Results for crystals that contain nitrogen: volume per atom, density and density of states near the Fermi level

Listed below are 10 crystals that contain nitrogen together with their volume per atom, density and density of states near the Fermi level. These quantities were computed with PBEsol, and the calculations were run in VASP.

```
crystal	structure	volume per atom (Å³)	density (g/cm³)	DOS within 0.2 eV of the Fermi level (states/eV per atom)
HfTi2CrN4	Cmmm	9.560	8.3	0.396
ZrNbN2	Pmm2	11.316	7.8	0.523
TiRu2MoN4	P3m1	9.806	8.5	0.733
ScV2N2Cl	P-6m2	11.939	4.9	0.667
BeReN2	P6_3/mmc	8.200	11.3	0.507
Ti2TaC2N	I4mm	10.128	8.6	0.341
ZrSeSN2	I-4m2	15.649	4.9	0.529
HfTi3N4	Pm-3m	9.916	7.9	0.422
TaNbW2C2N2	Pmm2	10.493	13.7	0.142
Hf2Nb2CN3	Pm	11.117	11.1	0.314
```

A higher density of states near the Fermi level is, for the most part, accompanied by a lower density. TiRu2MoN4 and ZrNbN2 do not follow the tendency. The density of states near the Fermi level is 0.733 states/eV per atom for TiRu2MoN4 and 0.523 states/eV per atom for ZrNbN2, so higher for TiRu2MoN4, while the density of TiRu2MoN4 (8.5 g/cm³) is higher than that of ZrNbN2 (7.8 g/cm³). The 3 crystals that contain carbon have a mean density of 11.1 g/cm³, while the remaining crystals have a mean of 7.7 g/cm³.